Calculations with UPET at the PET-OMat-S level supply the Poisson's ratio, bulk modulus and Debye temperature of the 12 crystals that contain niobium assembled in the table.

```
crystal,structure,Poisson's ratio,bulk modulus (GPa),elastic Debye temperature (K)
TaNb,Cmmm,0.44,175.79,172.63
NbAg4,I4/m,0.39,111.48,214.77
NbPtSi2,P4/mmm,0.41,181.08,263.96
Nb2Ru3N5,R-3m,0.39,286.53,420.89
NbAl,Cmmm,0.30,146.52,444.33
NbAl2Ru3,P-3m1,0.29,215.14,471.36
NbV3Si4,Pmmm,0.32,167.22,488.10
TaNbP2,Pmm2,0.24,195.30,493.28
NbV3W2C3,R3,0.29,247.39,498.71
Nb4CrN5,C2/m,0.33,250.28,539.08
TaNbN2,Pm,0.26,292.14,578.05
NbVC2,Fd-3m,0.24,277.96,764.03
```

The data suggest that the bulk modulus is generally higher in crystals whose Debye temperature is higher. A counterexample is provided by TaNbP2, whose Debye temperature is higher than that of Nb2Ru3N5 (493.28 K against 420.89 K) while its bulk modulus is lower (195.30 GPa against 286.53 GPa). The comparison of NbAl with TaNb also breaks the pattern: with 444.33 K against 172.63 K, NbAl has the higher Debye temperature of the two, while its bulk modulus (146.52 GPa) is lower than that of TaNb (175.79 GPa). For the 3 crystals that contain nitrogen, the mean bulk modulus comes to 276.32 GPa, and for the remaining crystals to 190.88 GPa.